# Defect formation energy and outward shift of the neighbours for a set of point defects in crystals that contain lithium

Listed are 6 point defects in crystals that contain lithium together with their defect formation energy and outward shift of the neighbours. The values were calculated in SIESTA with AM05.

```
crystal	crystal structure	defect	defect formation energy (eV)	mean outward shift of neighbours (Å)
Li6SbAs	R-3m	As vacancy, cell of 31 atoms	3.8	0.0
Li6BrClO2	P4/mmm	Li vacancy (2-fold site), cell of 29 atoms	3.9	0.1
LiMgSb	half-Heusler	Mg-on-Li antisite, cell of 48 atoms	0.5	0.1
Li4In2CdPd	R3m	Cd-on-Li antisite (site 2 of 4), cell of 32 atoms	0.1	0.0
LiHg	CsCl type	Li-on-Hg antisite, cell of 32 atoms	1.9	0.0
LiAl	I4_1/amd	Al-on-Li antisite, −0.75% biaxial strain in the (001) plane, cell of 32 atoms	0.8	0.0
```

The values of the defect formation energy and of the outward shift of the neighbours appear largely unrelated in the present selection. At the upper end of the defect formation energy values stands the Li vacancy in Li6BrClO2, with 3.9 eV. At the lower end stands the Cd-on-Li antisite in Li4In2CdPd, with 0.1 eV.

These are neutral defects. Their energies are referenced to atoms exchanged with the pure elements.